The table below lists the distance to the site's neighbours and change in volume per atom of 13 lithium-doped crystals, calculated with PET-OMat-S in UPET 0.3.1.

| crystal | crystal structure | defect | mean distance to neighbours (Å) | change in volume (%) |
|---|---|---|---|---|
| SiO2 | P4_2/mnm | Li-doped, cell of 24 atoms | 1.94 | 2.60 |
| SiC | wurtzite | Li-doped, cell of 72 atoms | 2.09 | 0.57 |
| Mg3CdF8 | Cmcm | Li-doped, cell of 24 atoms | 2.13 | 0.43 |
| SiS2 | I-42d | Li-doped, cell of 24 atoms | 2.57 | 0.23 |
| CaCdAu2 | Heusler | Li-doped, cell of 32 atoms | 3.11 | 0.15 |
| MgO2 | R-3m | Li-doped, cell of 24 atoms | 2.13 | -0.40 |
| Au | I4/mmm | Li-doped, +1.6% biaxial strain in the (001) plane, cell of 27 atoms | 2.89 | -0.77 |
| Al2NiO4 | spinel | Li-doped, cell of 28 atoms | 1.96 | -0.85 |
| TiN | rock salt | Li-doped, cell of 32 atoms | 2.13 | -0.88 |
| MgCdSeS | P3m1 | Li-doped, cell of 36 atoms | 2.52 | -1.02 |
| NaLuO2 | I4_1/amd | Li-doped, cell of 32 atoms | 2.19 | -1.03 |
| Cu2ZnSnSe4 | I-4 | Li-doped, cell of 40 atoms | 2.51 | -1.50 |
| SnF2 | P4_12_12 | Li-doped, cell of 24 atoms | 2.04 | -7.09 |

In this table there is no clear relation between the distance to the site's neighbours and the change in volume per atom. Li-doped CaCdAu2 has the largest distance to the site's neighbours in the table, at 3.11 Å, whereas the smallest distance to the site's neighbours belongs to Li-doped SiO2, at 1.94 Å.